## Computed mean nearest-neighbour distance and band gap of sheets that contain germanium

The values of mean nearest-neighbour distance and band gap in the table come from PBEsol calculations in the unnamed code on 10 sheets that contain germanium.

```
crystal       mean nearest-neighbour distance (Å)  band gap (eV)
GeO                                        1.9420          2.689
Ge4NClF4                                   1.9688          3.001
GeSnO2                                     2.0417          2.441
Si3Ge2SnP6                                 2.3104          1.481
Si6GeSn5P12                                2.3410          1.250
ZnGeSe3                                    2.5132          0.000
CdGeSe3                                    2.6177          0.000
HgGeSe3                                    2.6317          0.000
TiGePTe2                                   2.6454          0.000
Ge3BiSb5Te12                               2.9624          0.790
```

- A larger band gap tends to go with a smaller mean nearest-neighbour distance in this set.
- An exception is Ge3BiSb5Te12, whose band gap of 0.790 eV is larger than that of ZnGeSe3 (0.000 eV), while its mean nearest-neighbour distance, 2.9624 Å, is larger than that of ZnGeSe3, 2.5132 Å.
- The mean band gap reaches 0.000 eV among the 3 crystals that contain selenium and 1.665 eV among the rest.